# Computed values: density of states near the Fermi level, maximum atomic spin moment and defect formation energy of point defects in crystals that contain iridium

Here we look at 9 point defects in crystals that contain iridium. For each one, the table gives the density of states near the Fermi level, maximum atomic spin moment and defect formation energy as calculated with PBE using VASP 6.6.1.

\begin{tabular}{lrrrrr}
\hline
crystal & crystal structure & defect & DOS within 0.4 eV of the Fermi level (states/eV per atom) & max. spin moment of an atom (μB) & defect formation energy (eV) \\
\hline
CaIrO3 & Cmcm & O vacancy (4-fold site), cell of 29 atoms & 0.52 & 0.4 & 3.51 \\
Al6CoIr5 & Cmmm & Al vacancy (next to 6 Al, 1 Co and 7 Ir), cell of 35 atoms & 0.21 & 0.0 & 2.22 \\
Co2Ir & Immm & Ir vacancy, +4.5\% biaxial strain in the (010) plane, cell of 23 atoms & 1.57 & 1.6 & 2.20 \\
IrMo3O8 & R-3 & Mo vacancy, cell of 23 atoms & 0.42 & 1.0 & 2.52 \\
FeCuIr4Se8 & F-43m & Se vacancy (next to 1 Fe and 3 Ir), cell of 27 atoms & 0.52 & 3.0 & 3.08 \\
CoIr & R-3m & Co-on-Ir antisite, −1.5\% biaxial strain in the (0001) plane, cell of 32 atoms & 1.39 & 1.6 & -0.26 \\
Ti2CoIr & P4/mmm & Co vacancy, cell of 31 atoms & 0.87 & 1.2 & 1.31 \\
TiIr2RuO8 & Pmmm & Ru-on-Ir antisite (site 2 of 2), cell of 24 atoms & 0.51 & 0.3 & -0.83 \\
NiPd2IrGe2 & P2\_1/m & Ni-on-Ge antisite (next to 3 Ir, 1 Ni and 5 Pd), cell of 24 atoms & 0.61 & 0.4 & 2.05 \\
\hline
\end{tabular}

As a general pattern, the density of states near the Fermi level tends to be higher where the maximum atomic spin moment is larger. Some crystals may not follow it. Exceptions do occur, such as the Se vacancy in FeCuIr4Se8 compared with the Co vacancy in Ti2CoIr. With 3.0 μB against 1.2 μB, the Se vacancy in FeCuIr4Se8 has the larger maximum atomic spin moment, but its density of states near the Fermi level (0.52 states/eV per atom) is lower than that of the Co vacancy in Ti2CoIr (0.87 states/eV per atom). Here every defect is neutral, and the energies assume that atoms are exchanged with the pure elements.